Calculated values only: density, mean nearest-neighbour distance and lattice parameter c of 7 crystals of space group Cm that contain fluorine, obtained with the unnamed code at the PBE+D3(BJ) level.

```
crystal    density (g/cm³)  mean nearest-neighbour distance (Å)  c (Å)
Ta2PtP3F3              8.1                                 2.19   9.36
Ta2PdP3F3              7.1                                 2.21   9.33
Ta2NiP3F3              6.6                                 2.15   8.72
Ta2CuP3F3              6.5                                 2.16   8.74
As3PH16F4              1.0                                 1.32  10.33
AsPH8F2                0.9                                 1.30  10.32
AsP3H16F4              0.8                                 1.29  10.13
```

In general, density and mean nearest-neighbour distance go up together here, with a few departures. Ta2PtP3F3 and Ta2PdP3F3 go against this: Ta2PtP3F3 has the higher density (8.1 g/cm³ against 7.1 g/cm³), yet its mean nearest-neighbour distance is smaller, 2.19 Å against 2.21 Å. Mean density: 7.1 g/cm³ for the 4 crystals that contain tantalum, 0.9 g/cm³ for all others.